**Calculated mean nearest-neighbour distance, maximum zone-centre phonon frequency without LO shift and minimum optical phonon frequency of crystals of space group Fm-3m**

This entry records calculated mean nearest-neighbour distance, maximum zone-centre phonon frequency without LO shift and minimum optical phonon frequency for 10 crystals of space group Fm-3m. All values were obtained with SevenNet-l3i5 as implemented in SevenNet.

| crystal | mean nearest-neighbour distance (Å) | max. phonon at Γ, no LO shift (cm⁻¹) | min. optical phonon at Γ (cm⁻¹) |
|---|---|---|---|
| Ba2ZrHfO6 | 2.28 | 787 | 47 |
| Tl2SnI6 | 3.16 | 145 | −30 |
| Cs3LaBr6 | 3.29 | 163 | −41 |
| K2CuBiCl6 | 2.76 | 260 | −56 |
| TaRuSn2O6 | 2.17 | 815 | −140 |
| ScTaSn2O6 | 2.18 | 826 | −175 |
| YNbPb2O6 | 2.23 | 794 | −193 |
| SnAsO3 | 2.09 | 643 | −229 |
| TaAlGe2O6 | 2.06 | 911 | −262 |
| Mg2ZrTiO6 | 2.12 | 927 | −299 |

The minimum optical phonon frequency ranges from −299 cm⁻¹ for Mg2ZrTiO6 to 47 cm⁻¹ for Ba2ZrHfO6. Crystals with a higher minimum optical phonon frequency tend to have a larger mean nearest-neighbour distance as well. Comparing Ba2ZrHfO6 with Cs3LaBr6 gives a counterexample. The minimum optical phonon frequency is higher for Ba2ZrHfO6 (47 cm⁻¹ against −41 cm⁻¹), while the mean nearest-neighbour distance is smaller (2.28 Å against 3.29 Å). The 7 crystals that contain oxygen have a mean minimum optical phonon frequency of −179 cm⁻¹, the remaining ones a mean of −42 cm⁻¹.

Negative values in the phonon table denote imaginary frequencies. Their presence indicates that the structure is not stable in this form. Calculations of this kind do not establish whether all of these crystals can be made, and some of them exist only on paper.